### Calculated mean nearest-neighbour distance, minimum direct gap and electron affinity of sheets that contain selenium

The table lists the mean nearest-neighbour distance, minimum direct gap and electron affinity of 10 sheets that contain selenium, calculated with r2SCAN+D3(BJ)-ATM in the unnamed plane-wave code.

| crystal | form | mean nearest-neighbour distance (Å) | minimum direct gap (eV) | electron affinity (eV) |
|---|---|---|---|---|
| Y2Te2Se | parallel, Te over Te | 2.9742 | 1.9 | 4.899 |
| HfTeSe | single layer | 2.7425 | 1.0 | 4.720 |
| ZrHf2Se6 | 3 layers | 2.6722 | 1.6 | 5.084 |
| InSe | 2 layers | 2.6450 | 1.5 | 4.408 |
| MoTeSe | 3 layers | 2.5904 | 1.3 | 3.911 |
| WMoSe4 | single layer | 2.5262 | 1.6 | 3.842 |
| WSeS | 2 layers | 2.4470 | 1.8 | 3.754 |
| GaSe | 3 layers | 2.4449 | 1.9 | 3.716 |
| MoSeS | 3 layers | 2.4410 | 1.6 | 4.147 |
| W2SeS3 | 2 layers | 2.4243 | 1.8 | 4.129 |

Mean nearest-neighbour distance and electron affinity are positively correlated in this set: crystals whose mean nearest-neighbour distance is larger mostly have a larger electron affinity. Compared with MoSeS, WMoSe4 combines a larger mean nearest-neighbour distance (2.5262 Å versus 2.4410 Å) with a smaller electron affinity (3.842 eV versus 4.147 eV), contrary to the tendency stated above.